We calculate density of states near the Fermi level and Fermi velocity for 11 crystals of space group R-3m with PBE, using FLEUR MaX-R8.1, and list them below. All structures were relaxed with PBEsol before these calculations. Mean atomic masses come from the chemical formulas, not from the calculations.

| crystal | DOS within 0.2 eV of the Fermi level (states/eV per atom) | mean Fermi velocity (×10⁵ m/s) | mean atomic mass (u) |
|---|---|---|---|
| PdPt | 1.8 | 3.507 | 151 |
| CoIr | 1.3 | 4.102 | 126 |
| AlCo2Rh | 1.3 | 2.296 | 62 |
| Cr2SeO | 0.6 | 3.007 | 50 |
| NbMoN2 | 0.6 | 5.616 | 54 |
| BaSi2 | 0.5 | 3.727 | 64 |
| InHg | 0.4 | 12.812 | 158 |
| Cd2TeSe | 0.3 | 4.748 | 108 |
| Ag2Sn | 0.3 | 11.245 | 111 |
| ZnCu | 0.3 | 11.512 | 64 |
| ZnPbTe2 | 0.2 | 5.973 | 132 |

A higher density of states near the Fermi level mostly comes with a lower Fermi velocity. Not every pair follows the rule. The density of states near the Fermi level of InHg is higher than that of ZnPbTe2, 0.4 states/eV per atom against 0.2 states/eV per atom, yet its Fermi velocity, 12.812 ×10⁵ m/s, is higher than that of ZnPbTe2, 5.973 ×10⁵ m/s. At the top in Fermi velocity stands InHg with 12.812 ×10⁵ m/s, at the bottom AlCo2Rh with 2.296 ×10⁵ m/s.